**The band gap and lattice parameter c of crystals with the wurtzite structure**

The table below lists the band gap and lattice parameter c of 8 crystals with the wurtzite structure, all calculated with PBEsol+D3(BJ) in GPAW.

```
crystal  band gap (eV)   c (Å)
BN                 4.9  4.1888
ZnO                0.7  5.1855
GeC                2.3  5.2859
GaP                1.3  6.3194
ZnSe               1.4  6.4695
AlAs               1.6  6.5335
GaAs               0.6  6.5466
CdSe               0.6  6.9466
```

In most cases, a crystal with a larger lattice parameter c has a smaller band gap. AlAs and ZnO run against this tendency: the lattice parameter c of AlAs is larger (6.5335 Å against 5.1855 Å), yet its band gap is larger (1.6 eV against 0.7 eV).

As a rule, the band gaps obtained with PBEsol+D3(BJ) are smaller than measured band gaps.